# Computed lattice parameter a, band gap and density of crystals of space group R3c

The following values are calculated, not measured: lattice parameter a, band gap and density for 7 crystals of space group R3c, obtained with r2SCAN+rVV10 in VASP. The mean atomic mass is not a result of the calculations. It follows directly from the formula.

| crystal | a (Å) | band gap (eV) | mean atomic mass (u) | density (g/cm³) |
|---|---|---|---|---|
| ScBiO3 | 5.7416 | 3.49 | 60 | 7.368 |
| BiFeO3 | 5.5588 | 1.81 | 63 | 8.488 |
| AlBiO3 | 5.3542 | 3.31 | 57 | 8.600 |
| ScGaO3 | 5.1745 | 4.63 | 33 | 5.094 |
| LiTaO3 | 5.1231 | 4.31 | 47 | 7.502 |
| VFeO3 | 5.0417 | 0.00 | 31 | 5.168 |
| VCrO3 | 5.0255 | 0.41 | 30 | 5.050 |

As a rule, though not without exceptions, a higher mean atomic mass goes together with a larger lattice parameter a in this table. Compare BiFeO3 with ScBiO3. The mean atomic mass is 63 u for BiFeO3 and 60 u for ScBiO3, so it is higher for BiFeO3, yet the lattice parameter a of BiFeO3, 5.5588 Å, is smaller than the 5.7416 Å of ScBiO3. The 3 crystals that contain bismuth have a mean lattice parameter a of 5.5515 Å, against 5.0912 Å for the others. At the upper end of the lattice parameter a values is ScBiO3 with 5.7416 Å. At the lower end is VCrO3 with 5.0255 Å.